Calculated mean nearest-neighbour distance, energy above the bulk, band gap and effective electron mass for sheets that contain selenium

Calculations with r2SCAN+D3(BJ) in VASP provide the mean nearest-neighbour distance, energy above the bulk, band gap and effective electron mass of the 6 sheets that contain selenium compiled below.

<table>
<tr><th>crystal</th><th>form</th><th>mean nearest-neighbour distance (Å)</th><th>energy above the bulk (J/m²)</th><th>band gap (eV)</th><th>electron mass (mₑ)</th></tr>
<tr><td>AgBiP2Se6</td><td>single layer</td><td>2.33</td><td>0.3</td><td>1.855</td><td>0.53</td></tr>
<tr><td>BiSb3Te4Se2</td><td>2 layers</td><td>2.97</td><td>0.3</td><td>0.630</td><td>0.10</td></tr>
<tr><td>SiSeS</td><td>2 layers</td><td>2.37</td><td>0.3</td><td>0.819</td><td>0.26</td></tr>
<tr><td>Zr2Se3S</td><td>2 layers</td><td>2.62</td><td>0.4</td><td>0.824</td><td>0.45</td></tr>
<tr><td>InSe</td><td>4 layers</td><td>2.67</td><td>0.4</td><td>1.670</td><td>0.32</td></tr>
<tr><td>Mo4Se5S3</td><td>single layer</td><td>2.45</td><td>0.4</td><td>1.649</td><td>0.49</td></tr>
</table>

Crystals with a larger effective electron mass tend to have a smaller mean nearest-neighbour distance. The tendency does not hold for Zr2Se3S relative to SiSeS: with 0.45 mₑ against 0.26 mₑ, Zr2Se3S has the larger effective electron mass, but its mean nearest-neighbour distance of 2.62 Å is larger than that of SiSeS, 2.37 Å. With 2.97 Å, BiSb3Te4Se2 shows the largest mean nearest-neighbour distance of the crystals listed, whereas AgBiP2Se6 shows the smallest mean nearest-neighbour distance, 2.33 Å.